Using VASP 6.6.1 at the LAK level, we calculated the band gaps of 8 crystals that contain oxygen. The table summarizes the results. All structures had been relaxed with PBE prior to these calculations. The mean atomic mass requires no calculation, as the formula determines it.

```
crystal,mean atomic mass (u),band gap (eV)
LiMg6InO8 (P4/mmm),24.7,3.13
Zr2SnPbO6 (P4/mmm),60.4,2.60
WMoO6 (Cmm2),47.0,1.52
AlFeBi2O6 (P4/mmm),59.7,0.00
Ca2ScTaO6 (Pmm2),40.2,3.50
CoNi2WO6 (R3),45.6,0.00
Ba2TiTaO6 (P4/mmm),59.9,0.00
Mg2SO (P4/mmm),24.2,4.04
```

In most cases, the mean atomic mass is lower where the band gap is larger. Zr2SnPbO6 departs from this trend: its band gap of 2.60 eV exceeds the 0.00 eV of CoNi2WO6, yet its mean atomic mass of 60.4 u is higher than the 45.6 u of CoNi2WO6.